A table of elastic constant C33, density, longitudinal speed of sound and c-axis phonon-limited resistivity at 300 K for crystals of space group P-31m

Below are 9 crystals of space group P-31m. For each one the table gives the elastic constant C33, density, longitudinal speed of sound and c-axis phonon-limited resistivity at 300 K, as calculated with PBEsol in the unnamed plane-wave code.

| crystal | C33 (GPa) | density (g/cm³) | longitudinal speed of sound (km/s) | c-axis phonon-limited resistivity at 300 K (μΩ cm) |
|---|---|---|---|---|
| Ta2N | 500 | 15.9 | 5.7 | 18 |
| Ta6CN2 | 495 | 15.7 | 5.6 | 18 |
| Nb6CN2 | 440 | 8.2 | 7.3 | 22 |
| Ta2C | 505 | 15.2 | 5.7 | 23 |
| V6CN2 | 463 | 6.2 | 8.7 | 26 |
| Sc6O | 134 | 3.4 | 6.2 | 30 |
| Y6O | 100 | 4.9 | 4.4 | 46 |
| Mo2N | 429 | 9.5 | 7.3 | 51 |
| Ti2N | 375 | 5.1 | 8.4 | 82 |

Of all entries, Ta2C has the highest elastic constant C33 at 505 GPa, and Y6O has the lowest elastic constant C33 at 100 GPa. On the whole, density and elastic constant C33 go together here: where the density is higher, the elastic constant C33 is usually higher too. Exceptions exist. Take Mo2N: its density, 9.5 g/cm³, is higher than that of V6CN2, 6.2 g/cm³. Yet its elastic constant C33, 429 GPa, is lower than that of V6CN2, 463 GPa. Splitting the table, the 6 entries that contain nitrogen come out at a mean elastic constant C33 of 450 GPa, compared with 246 GPa for the remainder.